### Electron affinity, ionisation energy and net spin moment per atom across single layers

Below are electron affinity, ionisation energy and net spin moment per atom of 8 single layers, calculated with r2SCAN using VASP 6.6.1.

\begin{tabular}{lrrr}
\hline
crystal & electron affinity (eV) & ionisation energy (eV) & net moment per atom (μB) \\
\hline
MnI2 & 3.824 & 6.0 & 1.67 \\
CrBr3 & 4.856 & 7.0 & 0.75 \\
CrI3 & 4.685 & 6.1 & 0.75 \\
Cr2AsPS8 & 5.332 & 6.2 & 0.50 \\
MnSb2F12 & 5.800 & 8.6 & 0.33 \\
CuF2 & 6.422 & 8.0 & 0.33 \\
CuCl2 & 6.291 & 7.1 & 0.33 \\
TiBr3 & 4.922 & 5.5 & 0.25 \\
\hline
\end{tabular}

The ionisation energy and the electron affinity tend to move together: higher ionisation energy, larger electron affinity. CrI3 breaks the pattern relative to TiBr3, with a higher ionisation energy (6.1 eV vs 5.5 eV) but a smaller electron affinity (4.685 eV vs 4.922 eV). CuF2 tops the table in electron affinity with 6.422 eV, while MnI2 sits at the bottom with 3.824 eV.